### Computed surface energy and mean nearest-neighbour distance for films with (11-20) faces

These are calculated values, not measured ones: surface energy and mean nearest-neighbour distance for 15 films with (11-20) faces, computed with PET-OMat-S using UPET 0.3.1.

<table>
<tr><th>crystal</th><th>crystal structure</th><th>film</th><th>surface energy (J/m²)</th><th>mean nearest-neighbour distance (Å)</th></tr>
<tr><td>KNdTe2(11-20)</td><td>R-3m</td><td>4.6 Å</td><td>0.32</td><td>3.1599</td></tr>
<tr><td>CdTe(11-20)</td><td>wurtzite</td><td>14.0 Å</td><td>0.16</td><td>2.8261</td></tr>
<tr><td>BaMg2As2(11-20)</td><td>P-3m1</td><td>8.9 Å</td><td>0.61</td><td>2.7689</td></tr>
<tr><td>MgZnTe2(11-20)</td><td>P3m1</td><td>11.0 Å</td><td>0.22</td><td>2.6824</td></tr>
<tr><td>GaInBiAs(11-20)</td><td>R3m</td><td>6.6 Å</td><td>0.37</td><td>2.6052</td></tr>
<tr><td>AlInP2(11-20)</td><td>P3m1</td><td>18.0 Å</td><td>0.59</td><td>2.4162</td></tr>
<tr><td>AlNi(11-20)</td><td>R-3m</td><td>5.4 Å</td><td>1.60</td><td>2.4149</td></tr>
<tr><td>MgZn2HgS4(11-20)</td><td>P3m1</td><td>9.8 Å</td><td>0.30</td><td>2.3719</td></tr>
<tr><td>Al4InAs2P3(11-20)</td><td>R3m</td><td>4.0 Å</td><td>0.58</td><td>2.3599</td></tr>
<tr><td>MgZn4S5(11-20)</td><td>R3m</td><td>3.9 Å</td><td>0.34</td><td>2.2790</td></tr>
<tr><td>Sc3AlN4(11-20)</td><td>R-3m</td><td>7.8 Å</td><td>2.58</td><td>2.0784</td></tr>
<tr><td>NaGeN(11-20)</td><td>P6_3mc</td><td>7.8 Å</td><td>0.68</td><td>2.0706</td></tr>
<tr><td>InAgO2(11-20)</td><td>R-3m</td><td>4.9 Å</td><td>0.84</td><td>2.0671</td></tr>
<tr><td>NbVC(11-20)</td><td>P3m1</td><td>6.1 Å</td><td>2.94</td><td>2.0219</td></tr>
<tr><td>SrSb2O6(11-20)</td><td>P-31m</td><td>5.4 Å</td><td>0.97</td><td>1.9932</td></tr>
</table>

Of all entries, NbVC(11-20) has the highest surface energy (2.94 J/m²), while the surface energy of CdTe(11-20) is lowest (0.16 J/m²). There is a tendency for the mean nearest-neighbour distance to be smaller where the surface energy is higher. Compare BaMg2As2(11-20) with MgZn2HgS4(11-20): at 0.61 J/m² against 0.30 J/m², the surface energy of BaMg2As2(11-20) is higher, while its mean nearest-neighbour distance of 2.7689 Å is larger than the 2.3719 Å of MgZn2HgS4(11-20). For the 3 crystals that contain tellurium, the mean surface energy comes to 0.23 J/m², compared with 1.03 J/m² for all other entries.